Using MACE with MACE-MPA-0, distance to the site's neighbours and change in volume per atom were computed for 14 point defects in crystals that contain tin, and these values make up the table below.

```
crystal	crystal structure	defect	mean distance to neighbours (Å)	change in volume (%)
Si4Sn3	R3m	16.7% Al	2.4735	-2.7
Fe3Sn	P6_3/mmc	16.7% Zn	2.6523	-2.3
Ba2ZrSnO6	Fm-3m	V-doped, cell of 40 atoms	2.0148	-2.1
SiGeSn2	P3m1	As-doped, cell of 32 atoms	2.6420	-1.1
SiGe4Sn3	P-43m	6.25% P	2.5449	-0.8
MgCu4Sn	F-43m	Al-doped, cell of 24 atoms	2.9533	-0.8
ZnSnO3	C2/m	In-doped, cell of 30 atoms	2.1991	-0.6
Ti5Sn3	P6_3/mcm	Sb-doped, cell of 32 atoms	2.9302	-0.2
Si5Ge6Sn	P3m1	Al-doped, cell of 48 atoms	2.4830	0.6
HfSnO4	I4_1/amd	Zr-doped, cell of 24 atoms	2.2724	0.6
GeSn3O8	Cmmm	Sb-doped, cell of 24 atoms	2.0462	1.3
Mg6ZnSnO8	C2/m	16.7% Al	1.9380	1.8
MgZnSnSe4	I-4	Na-doped, cell of 35 atoms	2.8012	2.3
Si7Sn	P-4m2	14.3% Ga	2.4562	3.3
```

Reading down the column, Al-doped MgCu4Sn has the largest distance to the site's neighbours, 2.9533 Å, and Mg6ZnSnO8 with 16.7% Al the smallest, 1.9380 Å. Plotted against each other, distance to the site's neighbours and change in volume per atom would show no clear trend in this table.